For 18 crystals of space group R3m that contain nitrogen, the density and mean nearest-neighbour distance shown below come from calculations with vdW-DF-C09, run in SIESTA 5.4.2. The mean atomic mass is not a result of the calculations. It follows directly from the chemical formula.

| crystal | density (g/cm³) | mean atomic mass (u) | mean nearest-neighbour distance (Å) |
|---|---|---|---|
| NaCNO | 1.95 | 16.3 | 1.52 |
| BN | 2.44 | 12.4 | 1.46 |
| Al2PN | 2.69 | 24.7 | 2.04 |
| ScBN2 | 3.52 | 20.9 | 1.71 |
| ZnSiN2 | 4.77 | 30.4 | 1.79 |
| AlBSbN | 4.89 | 43.4 | 1.86 |
| In2PN | 5.50 | 68.7 | 2.29 |
| Ge2SiN4 | 5.64 | 32.8 | 1.88 |
| CdSiN2 | 5.68 | 42.1 | 1.84 |
| GaBSbN | 5.84 | 54.1 | 1.86 |
| Ge3N2 | 5.96 | 49.2 | 2.14 |
| In2AsN | 6.04 | 79.6 | 2.31 |
| BSbN2 | 6.11 | 40.1 | 1.75 |
| SiGe4SnN8 | 6.18 | 39.2 | 1.92 |
| InBSbN | 6.19 | 65.3 | 1.91 |
| In2SbN | 6.25 | 91.4 | 2.37 |
| Mo3N2 | 9.43 | 63.2 | 2.15 |
| Hf3N2 | 13.64 | 112.7 | 2.24 |

In2SbN tops the list for mean nearest-neighbour distance with 2.37 Å, while BN comes last with 1.46 Å. By and large, the higher the mean atomic mass, the larger the mean nearest-neighbour distance. Not every pair fits. With a mean atomic mass of 42.1 u, CdSiN2 is ahead of Al2PN at 24.7 u, but its mean nearest-neighbour distance of 1.84 Å is smaller than the 2.04 Å of Al2PN. The comparison of GaBSbN with SiGe4SnN8 runs against the trend as well. Although GaBSbN has the higher mean atomic mass (54.1 u versus 39.2 u), the mean nearest-neighbour distance of GaBSbN, at 1.86 Å, is smaller than the 1.92 Å found for SiGe4SnN8.